## Volume per atom, effective hole mass and effective electron mass of crystals of three elements

This table lists the volume per atom, effective hole mass and effective electron mass of 10 crystals of three elements. All values were calculated with r2SCAN in VASP.

```
crystal   structure  volume per atom (Å³)  hole mass (mₑ)  electron mass (mₑ)
Sc5Al3N8      P-6m2                 12.19             0.4                 0.6
Mg2SnF6       P-62m                 13.49             3.0                 0.6
CsInS2         R-3m                 27.08             0.7                 0.2
PbZrO3         I4/m                 17.30             1.1                 0.4
MnCdSe2         R3m                 27.28             0.3                 0.1
Cd4HgTe5        I-4                 35.32             0.2                 0.1
Zr2As2S       P-3m1                 24.16             0.5                 0.5
Li6VBr8       Fm-3m                 21.63             6.3                 1.3
Zn5CdS6        P3m1                 20.46             0.6                 0.2
YTaS4          C2/c                 21.72             0.4                 0.5
```

The volume per atom ranges from 12.19 Å³ for Sc5Al3N8 to 35.32 Å³ for Cd4HgTe5. As a rule, the volume per atom is smaller where the effective electron mass is larger. This is a tendency, not a strict law. Zr2As2S and Zn5CdS6 are an example where the tendency fails: the effective electron mass of Zr2As2S is larger (0.5 mₑ against 0.2 mₑ), and still its volume per atom, 24.16 Å³, is larger than the 20.46 Å³ found for Zn5CdS6. Averaging the volume per atom over the 3 crystals that contain cadmium gives 27.69 Å³. The same average over the other crystals gives 19.65 Å³.